Calculated maximum shift of a host atom, outward shift of the neighbours and defect formation energy of point defects in crystals that contain gallium

The table lists the calculated maximum shift of a host atom, outward shift of the neighbours and defect formation energy of 9 point defects in crystals that contain gallium. All values were obtained with PBEsol in GPAW 26.7.0.

```json
[
  {"crystal": "Ga2SeS", "crystal structure": "–", "defect": "Ga-on-Se antisite, sheet, cell of 32 atoms", "max. shift of a host atom (Å)": 0.23, "mean outward shift of neighbours (Å)": 0.144, "defect formation energy (eV)": 3.269},
  {"crystal": "GaAs", "crystal structure": "wurtzite", "defect": "As vacancy, cell of 35 atoms", "max. shift of a host atom (Å)": 0.38, "mean outward shift of neighbours (Å)": -0.197, "defect formation energy (eV)": 3.064},
  {"crystal": "GaSe", "crystal structure": "–", "defect": "Ga vacancy (site 1 of 3), sheet, cell of 35 atoms", "max. shift of a host atom (Å)": 0.74, "mean outward shift of neighbours (Å)": -0.442, "defect formation energy (eV)": 2.317},
  {"crystal": "GaInAu", "crystal structure": "half-Heusler", "defect": "Ga-on-Au antisite, cell of 24 atoms", "max. shift of a host atom (Å)": 0.06, "mean outward shift of neighbours (Å)": 0.032, "defect formation energy (eV)": 0.801},
  {"crystal": "Al7Ga", "crystal structure": "Cmmm", "defect": "Ga-on-Al antisite (next to 12 Al), cell of 32 atoms", "max. shift of a host atom (Å)": 0.02, "mean outward shift of neighbours (Å)": 0.012, "defect formation energy (eV)": 0.101},
  {"crystal": "GaInS3", "crystal structure": "R32", "defect": "Ga-on-In antisite, cell of 30 atoms", "max. shift of a host atom (Å)": 0.12, "mean outward shift of neighbours (Å)": -0.098, "defect formation energy (eV)": 0.038},
  {"crystal": "Al2Ga", "crystal structure": "C2/c", "defect": "Al-on-Ga antisite, cell of 36 atoms", "max. shift of a host atom (Å)": 0.02, "mean outward shift of neighbours (Å)": -0.010, "defect formation energy (eV)": -0.081},
  {"crystal": "Ga3Sb2As", "crystal structure": "I-4m2", "defect": "As-on-Sb antisite, cell of 30 atoms", "max. shift of a host atom (Å)": 0.14, "mean outward shift of neighbours (Å)": -0.129, "defect formation energy (eV)": -0.320},
  {"crystal": "Ga2CS", "crystal structure": "Cm", "defect": "S-on-C antisite, +3.6% biaxial strain in the (10-10) plane, cell of 32 atoms", "max. shift of a host atom (Å)": 0.42, "mean outward shift of neighbours (Å)": 0.379, "defect formation energy (eV)": -0.982}
]
```

When the crystals are compared by maximum shift of a host atom, no consistent trend in the defect formation energy is observed. The highest defect formation energy in the table is found for the Ga-on-Se antisite in Ga2SeS, at 3.269 eV, and the lowest for the S-on-C antisite in Ga2CS, at −0.982 eV.

Defect energies are reported for neutral defects, with atoms exchanged with the pure elements.